Calculated distance to the site's neighbours and change in volume per atom of point defects in crystals that contain nitrogen

For 18 point defects in crystals that contain nitrogen, the distance to the site's neighbours and change in volume per atom below were computed with SevenNet-0 using SevenNet 0.13.0.

```json
[
  {"crystal": "Zr2SN2", "crystal structure": "P6_3/mmc", "defect": "P-doped, cell of 40 atoms", "mean distance to neighbours (Å)": 2.9848, "change in volume (%)": 0.08},
  {"crystal": "Ta4Co2N", "crystal structure": "Fd-3m", "defect": "Mn-doped, cell of 28 atoms", "mean distance to neighbours (Å)": 2.7330, "change in volume (%)": 0.04},
  {"crystal": "In3AsPN", "crystal structure": "P3m1", "defect": "5.56% Sn", "mean distance to neighbours (Å)": 2.5880, "change in volume (%)": 0.27},
  {"crystal": "ZrHfTiN3", "crystal structure": "P3m1", "defect": "F-doped, cell of 24 atoms", "mean distance to neighbours (Å)": 2.4237, "change in volume (%)": 0.87},
  {"crystal": "Zr3HfN4", "crystal structure": "P-6m2", "defect": "B-doped, cell of 32 atoms", "mean distance to neighbours (Å)": 2.3354, "change in volume (%)": 1.12},
  {"crystal": "Hf3InN4", "crystal structure": "Pm-3m", "defect": "Sn-doped, cell of 32 atoms", "mean distance to neighbours (Å)": 2.3277, "change in volume (%)": 0.33},
  {"crystal": "Hf3CN2", "crystal structure": "P2/m", "defect": "B-doped, cell of 24 atoms", "mean distance to neighbours (Å)": 2.3171, "change in volume (%)": 1.65},
  {"crystal": "ZrTi2CN2", "crystal structure": "I4/mmm", "defect": "Fe-doped, cell of 30 atoms", "mean distance to neighbours (Å)": 2.2691, "change in volume (%)": 0.15},
  {"crystal": "CrFeN2", "crystal structure": "P3m1", "defect": "25% S", "mean distance to neighbours (Å)": 2.2522, "change in volume (%)": 11.86},
  {"crystal": "Y2Sc5InN8", "crystal structure": "C222", "defect": "20% Ti", "mean distance to neighbours (Å)": 2.2203, "change in volume (%)": -2.35},
  {"crystal": "HfTiN2", "crystal structure": "P4/mmm", "defect": "C-doped, cell of 32 atoms", "mean distance to neighbours (Å)": 2.1914, "change in volume (%)": 0.27},
  {"crystal": "ScGaInN3", "crystal structure": "P3m1", "defect": "Si-doped, cell of 24 atoms", "mean distance to neighbours (Å)": 2.1261, "change in volume (%)": -1.18},
  {"crystal": "YGaN2", "crystal structure": "P-4m2", "defect": "Sc-doped, cell of 32 atoms", "mean distance to neighbours (Å)": 2.1168, "change in volume (%)": -1.67},
  {"crystal": "InBPN", "crystal structure": "R3m", "defect": "14.3% S", "mean distance to neighbours (Å)": 2.1104, "change in volume (%)": 0.26},
  {"crystal": "Ti4AlN3", "crystal structure": "P6_3/mmc", "defect": "12.5% Mn", "mean distance to neighbours (Å)": 2.0630, "change in volume (%)": -1.49},
  {"crystal": "AlGa2N3", "crystal structure": "P3m1", "defect": "25% Zn", "mean distance to neighbours (Å)": 2.0070, "change in volume (%)": 1.45},
  {"crystal": "Ta3NbN4O4", "crystal structure": "Cm", "defect": "8.33% C", "mean distance to neighbours (Å)": 1.9869, "change in volume (%)": 0.46},
  {"crystal": "AlGaIn2N4", "crystal structure": "P3m1", "defect": "Si-doped, cell of 32 atoms", "mean distance to neighbours (Å)": 1.8606, "change in volume (%)": -0.67}
]
```

Here change in volume per atom and distance to the site's neighbours vary without a clear connection.